## Young's modulus, band gap, lattice parameter a and density calculated for crystals of space group Pmc2_1

We consider 7 crystals of space group Pmc2_1. Their Young's modulus, band gap, lattice parameter a and density were calculated at the r2SCAN level with the unnamed code and are listed in the table.

```
crystal,Young's modulus (GPa),band gap (eV),a (Å),density (g/cm³)
GaBP2,220.1,0.497,3.473,3.790
MgZnO2,124.5,2.661,3.265,4.280
Ga2SbP,107.3,0.522,4.077,5.007
Ga2SbAs,98.0,0.304,4.163,5.434
TaNbO5,46.6,3.241,3.555,4.864
Na2SrCdSb2,41.2,0.643,4.791,4.582
BaNa2CdSb2,37.0,0.412,4.910,4.747
```

Crystals with a larger lattice parameter a tend to have a lower Young's modulus, although the trend is not strict. An example that departs from the trend is GaBP2. Its lattice parameter a of 3.473 Å lies above the 3.265 Å of MgZnO2, yet its Young's modulus is higher: 220.1 GPa against 124.5 GPa. Of all entries, GaBP2 shows the highest Young's modulus and BaNa2CdSb2 the lowest, at 220.1 GPa and 37.0 GPa respectively. Averaged over the 3 crystals that contain gallium, the Young's modulus is 141.8 GPa. For the remaining crystals, the average is 62.3 GPa.